Table entries give the volume per atom and density for 18 crystals that contain sulfur. These values come from PBE calculations carried out in VASP 6.6.1. The mean atomic mass is determined by the formula and does not depend on the calculations.

```
crystal,volume per atom (Å³),density (g/cm³),mean atomic mass (u)
Cd3Te2S (P-4m2),28.78,6.00,104.1
ZrBiS3 (R-3c),22.96,5.73,79.3
LaAgS2 (Pmmn),23.39,5.52,77.7
Cd2SO (P-4m2),21.16,5.35,68.2
Hf3SnS8 (R-3m),23.77,5.30,75.9
ZrGa2S2 (I4/mmm),18.93,5.17,59.0
GaSbTe2S (P3m1),32.56,4.88,95.7
Y3S (P4/mmm),26.17,4.74,74.7
Ni2S3 (P-3m1),15.71,4.51,42.7
TiSnS4 (P6/mmm),18.19,4.49,49.1
BeCd3S4 (P-4m2),22.57,4.36,59.3
CdZnS2 (Pmc2_1),23.06,4.36,60.5
BeSn2S3 (Amm2),22.53,4.21,57.1
Zn5CdS6 (P3m1),21.18,4.13,52.6
MoTeS4 (P6/mmm),26.99,3.61,58.6
ScGa5S (F-43m),32.27,3.13,60.8
Zn2S (P4/mmm),29.59,3.05,54.3
SnS3 (I4_1/amd),31.23,2.86,53.7
```

The density ranges from 2.86 g/cm³ for SnS3 to 6.00 g/cm³ for Cd3Te2S. Where the density is higher, the mean atomic mass is mostly higher too. The tendency does not hold for Ni2S3 and ScGa5S: Ni2S3 has the higher density, 4.51 g/cm³ against 3.13 g/cm³, but a lower mean atomic mass, 42.7 u against 60.8 u. Of the two, ScGa5S is the less dense, although its atoms are heavier. The reason is that its atoms take up more room, with a volume per atom of 32.27 Å³ against 15.71 Å³ for Ni2S3. Density is the mean atomic mass divided by the volume per atom. The larger volume therefore outweighs the higher mass. The mean density is 3.85 g/cm³ for the 3 crystals that contain zinc. It is 4.66 g/cm³ for all other crystals in the table.